For each of 8 crystals that contain copper, the workflow calculated the volume per atom and formation energy with rSCAN, using VASP. The results are collected in the following table.

```
crystal             volume per atom (Å³)  formation energy (eV/atom)
Cu2HgSnSe4 (I-42m)                24.700                     -0.3346
MgCu2Se2 (P-4m2)                  19.534                     -0.5764
AlCu3 (P4/mmm)                    12.112                     -0.1783
NiCu (R-3m)                       10.840                      0.0377
YZn2Cu (Heusler)                  16.928                     -0.2237
NiCu (WC type)                    10.865                      0.0524
Al2NiCu (Heusler)                 12.210                     -0.4609
CuPtIrRu (P4mm)                   13.726                     -0.0487
```

For most pairs of crystals in the table, the one whose volume per atom is larger has the lower formation energy. The tendency does not hold for YZn2Cu and Al2NiCu. Here the crystal with the larger volume per atom is YZn2Cu (16.928 Å³ against 12.210 Å³), but the formation energy of YZn2Cu (-0.2237 eV/atom) is higher than that of Al2NiCu (-0.4609 eV/atom). The crystals AlCu3 and Al2NiCu have nearly the same volume per atom (12.112 Å³ and 12.210 Å³) but clearly different values of formation energy, -0.1783 eV/atom and -0.4609 eV/atom respectively. Looking at the formation energy column, NiCu (WC type) stands at the top with 0.0524 eV/atom, whereas MgCu2Se2, at -0.5764 eV/atom, has the lowest formation energy of the table.